Calculated formation energy, density and minimum direct gap for 15 crystals that contain lanthanum. Method: PBEsol. Code: VASP.

| crystal | formation energy (eV/atom) | density (g/cm³) | minimum direct gap (eV) |
|---|---|---|---|
| La2TiSnO6 (R-3) | −2.90 | 6.322 | 1.2 |
| La4NiO8 (Cmmm) | −2.89 | 7.084 | 0.6 |
| LaOF (half-Heusler) | −3.88 | 6.271 | 5.0 |
| KLaTiO4 (I4mm) | −3.02 | 5.142 | 2.0 |
| LaNbSn2O6 (Fm-3m) | −2.06 | 6.011 | 1.2 |
| CaLa2TiO6 (R-3) | −3.38 | 5.723 | 3.3 |
| LaSc3Se6 (Imm2) | −1.65 | 4.984 | 0.6 |
| LaInO3 (R-3c) | −2.57 | 7.186 | 3.0 |
| La3ScO6 (P3m1) | −3.45 | 6.288 | 3.5 |
| LaAl2BiO6 (P4_2/mcm) | −2.82 | 7.702 | 3.0 |
| CsLaAsCl (R3m) | −1.49 | 4.573 | 1.5 |
| LaScB2O6 (R-3) | −3.13 | 4.284 | 4.7 |
| Ca2LaTaO6 (I4/m) | −3.08 | 5.756 | 3.6 |
| LaV2BiO8 (I-4m2) | −2.58 | 5.473 | 3.2 |
| LaYAl2O6 (I-42m) | −3.43 | 6.021 | 3.6 |

Formation energy and minimum direct gap tend to move in opposite directions here. There are exceptions. LaInO3 is an exception with respect to La2TiSnO6. Its formation energy is higher (−2.57 eV/atom against −2.90 eV/atom), but its minimum direct gap is larger (3.0 eV against 1.2 eV).